### Computed formation energy and bulk modulus across crystals of four elements

The table below lists formation energy and bulk modulus for 10 crystals of four elements, all calculated with WC in SIESTA.

```
crystal,structure,formation energy (eV/atom),bulk modulus (GPa)
TiZn2PbO6,R3,-1.9147,175.6
ScInCu2O4,P-3m1,-1.8539,138.7
CoNiAu2Sn4,C2/m,-0.1288,120.3
GaInBiAs,Pmm2,-0.0459,47.3
BaSrPb2O6,Fm-3m,-1.7203,111.2
SrCaAsBr,P4/mmm,-1.6745,41.8
Sr2TiPbO6,Fm-3m,-2.6133,152.9
K2ZnCdBi2,P-6m2,-0.2284,22.3
Cd2PbSe2S,P-3m1,-0.5703,70.4
SrCa2PbO,P4/mmm,-1.6909,54.9
```

Crystals with a higher formation energy mostly have a lower bulk modulus, though not in every case. Not every crystal follows the trend. For CoNiAu2Sn4 the formation energy is -0.1288 eV/atom, higher than the -1.6745 eV/atom of SrCaAsBr, and still its bulk modulus (120.3 GPa) is higher than that of SrCaAsBr (41.8 GPa).

The 5 crystals that contain oxygen have a mean formation energy of -1.9586 eV/atom, the others one of -0.5296 eV/atom. GaInBiAs has the highest formation energy here (-0.0459 eV/atom), and Sr2TiPbO6 the lowest (-2.6133 eV/atom). Calculations like these do not show whether all of these crystals can actually be made, and some exist only on paper.